This table covers 7 crystals of space group Cm. For each, it gives the effective hole mass, effective electron mass and minimum direct gap. We calculated them with PBE in SIESTA.

| crystal | hole mass (mₑ) | electron mass (mₑ) | minimum direct gap (eV) |
|---|---|---|---|
| MgZnSe2 | 0.4 | 0.1 | 1.85 |
| Zn6TeS5 | 0.3 | 0.2 | 0.97 |
| ScIn3N4 | 0.3 | 0.1 | 0.69 |
| Cs2BrClO6 | 2.7 | 1.1 | 3.71 |
| GaInBP3 | 0.4 | 0.4 | 0.32 |
| K2BrClO6 | 1.8 | 1.0 | 3.56 |
| ZnCdGe2O4 | 1.0 | 1.0 | 1.43 |

The effective hole mass and the effective electron mass tend to rise together. A larger effective hole mass usually goes with a larger effective electron mass. An exception is MgZnSe2. Its effective hole mass of 0.4 mₑ is larger than the 0.3 mₑ of Zn6TeS5. Its effective electron mass of 0.1 mₑ is smaller than the 0.2 mₑ of Zn6TeS5. Crystals that contain oxygen number 3. On average their effective electron mass is 1.0 mₑ, against 0.2 mₑ for the others.